For 18 crystals that contain nitrogen, the minimum direct gaps were calculated with HSEsol using VASP 6.6.1, and the results are gathered in the following table. Before these calculations were carried out, the crystal structures had been relaxed with a different method, PBEsol. It should be kept in mind that the mean atomic mass is determined by the formula and is not an outcome of the calculations.

```json
[
  {"crystal": "ScN", "structure": "NiAs type", "minimum direct gap (eV)": 1.0, "mean atomic mass (u)": 29.5},
  {"crystal": "MgZnNF", "structure": "P-6m2", "minimum direct gap (eV)": 1.0, "mean atomic mass (u)": 30.7},
  {"crystal": "GaInN2", "structure": "P3m1", "minimum direct gap (eV)": 1.4, "mean atomic mass (u)": 53.1},
  {"crystal": "YAlN2", "structure": "P4/mmm", "minimum direct gap (eV)": 1.6, "mean atomic mass (u)": 36.0},
  {"crystal": "ScAlN2", "structure": "P4/mmm", "minimum direct gap (eV)": 1.7, "mean atomic mass (u)": 25.0},
  {"crystal": "Al2GaAsN4", "structure": "Pm", "minimum direct gap (eV)": 2.0, "mean atomic mass (u)": 31.8},
  {"crystal": "ScAlIn2N4", "structure": "Pm", "minimum direct gap (eV)": 2.0, "mean atomic mass (u)": 44.7},
  {"crystal": "Na3V6N11", "structure": "P4bm", "minimum direct gap (eV)": 2.0, "mean atomic mass (u)": 26.4},
  {"crystal": "ScN", "structure": "P6_3/mmc", "minimum direct gap (eV)": 2.2, "mean atomic mass (u)": 29.5},
  {"crystal": "CaLi4N2", "structure": "I4_1/amd", "minimum direct gap (eV)": 2.5, "mean atomic mass (u)": 13.7},
  {"crystal": "YScAlN3", "structure": "P3m1", "minimum direct gap (eV)": 2.5, "mean atomic mass (u)": 33.8},
  {"crystal": "SnBN2Cl", "structure": "I-4m2", "minimum direct gap (eV)": 2.5, "mean atomic mass (u)": 38.6},
  {"crystal": "ScAlN2", "structure": "C2/m", "minimum direct gap (eV)": 2.8, "mean atomic mass (u)": 25.0},
  {"crystal": "Sc5BN6", "structure": "P3m1", "minimum direct gap (eV)": 3.0, "mean atomic mass (u)": 26.6},
  {"crystal": "Sc2InN3", "structure": "P-3m1", "minimum direct gap (eV)": 3.3, "mean atomic mass (u)": 41.1},
  {"crystal": "ZrSi4GeN8", "structure": "Pm", "minimum direct gap (eV)": 3.9, "mean atomic mass (u)": 27.7},
  {"crystal": "HfBN2Cl", "structure": "I-4m2", "minimum direct gap (eV)": 4.4, "mean atomic mass (u)": 50.6},
  {"crystal": "NaGeNO", "structure": "Pca2_1", "minimum direct gap (eV)": 4.4, "mean atomic mass (u)": 31.4}
]
```

No clear relation between the minimum direct gap and the mean atomic mass emerges from these results.